## Survey of films with (001) faces that contain germanium with respect to work function and mean nearest-neighbour distance

The following table contains 10 films with (001) faces that contain germanium. For each, the work function and mean nearest-neighbour distance were computed with PBEsol in VASP.

| crystal | crystal structure | film | work function (eV) | mean nearest-neighbour distance (Å) |
|---|---|---|---|---|
| RhGe(001) | Pnma | 12.9 Å | 4.619 | 2.444 |
| TiSiGe(001) | P2/c | 6.3 Å | 4.662 | 2.458 |
| Ru2SiGe(001) | P2_1 | 9.5 Å | 4.635 | 2.394 |
| IrGe(001) | Pnma | 12.5 Å | 4.683 | 2.460 |
| GeSn3(001) | C2/c | 7.9 Å | 4.143 | 2.888 |
| WMo2Ge(001) | – | 10 Å, Ge at the surface | 4.559 | 2.656 |
| Ge2Pb(001) | – | 7 Å, Ge at the surface | 4.298 | 2.959 |
| AlNi3Ge2(001) | – | 9 Å, Al at the surface | 4.084 | 2.320 |
| W3Si4Ge2(001) | – | 12 Å, Ge at the surface | 4.498 | 2.594 |
| Ni2SiGe(001) | P2_1/m | 5.7 Å | 4.373 | 2.279 |

The mean nearest-neighbour distance ranges from 2.279 Å for Ni2SiGe(001) to 2.959 Å for Ge2Pb(001). The mean nearest-neighbour distance and the work function do not appear to be related in any systematic way here.